**Band gaps of crystals that contain magnesium**

The band gaps of 9 crystals that contain magnesium were calculated with r2SCAN in GPAW 26.7.0 and are tabulated below. Structural relaxation preceded the calculations and was done with PBE. The mean atomic mass follows directly from the composition and is not a result of the calculations.

```
crystal       structure  band gap (eV)  mean atomic mass (u)
Ca6MgAu            C2/m           0.00                  57.7
Li5Mg             P-62m           0.00                   9.8
MgZr3        Cu3Au type           0.00                  74.5
MgHgTeSe            R3m           0.33                 107.9
MgIn2SiO6         P-6m2           0.71                  37.8
Mg3Zn2CdTe6          Pm           1.69                  90.1
MgZnSe2           P-4m2           2.31                  61.9
MgGeO2           P2_1/m           2.68                  32.2
MgHfZnSiO6           R3           4.60                  39.2
```

The 3 crystals that contain zinc have a mean band gap of 2.87 eV, the others one of 0.62 eV. Across the table, band gap does not follow mean atomic mass in any evident way.